Results for tellurium vacancies in crystals that contain sulfur (outward shift of the neighbours, maximum shift of a host atom and defect formation energy)

The table lists 14 tellurium vacancies in crystals that contain sulfur with their outward shift of the neighbours, maximum shift of a host atom and defect formation energy. Every value comes from my MACE-MPA-0+D3(BJ) calculations in MACE.

| crystal | crystal structure | defect | mean outward shift of neighbours (Å) | max. shift of a host atom (Å) | defect formation energy (eV) |
|---|---|---|---|---|---|
| Ce2TeS2 | P-3m1 | Te vacancy, cell of 29 atoms | 0.26 | 0.317 | 3.62 |
| Mg2ZnTe2S | P3m1 | Te vacancy (next to 4 Mg), cell of 23 atoms | -0.44 | 0.704 | 3.60 |
| Zn6Te2Se3S | P3m1 | Te vacancy (site 1 of 2), cell of 35 atoms | -0.26 | 0.811 | 2.74 |
| Mo2TeSe2S | P2_1/m | Te vacancy, cell of 23 atoms | 0.00 | 0.114 | 2.19 |
| Mo2Te2SeS | P3m1 | Te vacancy (site 2 of 2), cell of 23 atoms | -0.05 | 0.064 | 2.11 |
| WMo3Te2Se3S3 | Pm | Te vacancy (next to 1 Mo and 2 W), cell of 23 atoms | -0.13 | 0.188 | 2.09 |
| Cd5Te2SeS2 | R3m | Te vacancy (site 1 of 2), cell of 29 atoms | -0.47 | 0.729 | 2.02 |
| WMoTe2S2 | P3m1 | Te vacancy (next to 3 Mo), cell of 23 atoms | -0.03 | 0.107 | 1.89 |
| Mo4Te2Se3S3 | Pm | Te vacancy (site 1 of 2), cell of 23 atoms | -0.03 | 0.052 | 1.73 |
| Mo2TeSeS2 | P3m1 | Te vacancy, cell of 23 atoms | -0.03 | 0.036 | 1.51 |
| WTeS | P-6m2 | Te vacancy, cell of 23 atoms | -0.18 | 0.243 | 1.49 |
| W2TeSe2S | P3m1 | Te vacancy, cell of 23 atoms | -0.16 | 0.201 | 1.32 |
| Sb4Te3S3 | P1 | Te vacancy (site 3 of 3), cell of 39 atoms | -0.14 | 0.418 | 1.28 |
| WMoTeS3 | P3m1 | Te vacancy (site 2 of 2), cell of 35 atoms | 0.01 | 0.056 | 1.19 |

The spread in maximum shift of a host atom is set by the Te vacancy in Zn6Te2Se3S, at 0.811 Å, and the Te vacancy in Mo2TeSeS2, at 0.036 Å. There is a loose tendency for crystals with a larger outward shift of the neighbours to have a smaller maximum shift of a host atom.

Compare the Te vacancy in Ce2TeS2 with the Te vacancy in Mo2Te2SeS. The outward shift of the neighbours of the Te vacancy in Ce2TeS2 is 0.26 Å, that of the Te vacancy in Mo2Te2SeS -0.05 Å, but the maximum shift of a host atom of the Te vacancy in Ce2TeS2, 0.317 Å, is larger than that of the Te vacancy in Mo2Te2SeS, 0.064 Å. For the 7 crystals that contain molybdenum I get a mean maximum shift of a host atom of 0.088 Å, against 0.489 Å for all the others.

The defects are neutral, and their energies are for atoms exchanged with the pure elements.